### Computed minimum optical phonon frequency, density and band gap of crystals that contain protactinium

This entry records minimum optical phonon frequency, density and band gap of 6 crystals that contain protactinium. The values were calculated with r2SCAN, using the unnamed code.

```
crystal,structure,min. optical phonon at Γ (cm⁻¹),density (g/cm³),band gap (eV)
PaNa3F8,I4/mmm,59.9,4.720,4.94
PaYO4,I4_1/amd,137.6,8.263,3.22
PaBr4,I4_1/amd,14.6,5.686,0.64
PaCl4,I4_1/amd,27.2,4.578,0.60
PaIr3,Cu3Au type,127.3,19.994,0.00
PaInRu2,Heusler,108.6,12.372,0.00
```

A tendency showed between density and minimum optical phonon frequency: the two mostly rose together. PaBr4 and PaNa3F8 did not fit the tendency. PaBr4 had the higher density, 5.686 g/cm³ against 4.720 g/cm³, and still the lower minimum optical phonon frequency, 14.6 cm⁻¹ against 59.9 cm⁻¹. At the top of the range in minimum optical phonon frequency stood PaYO4 with 137.6 cm⁻¹, and at the bottom PaBr4 with 14.6 cm⁻¹.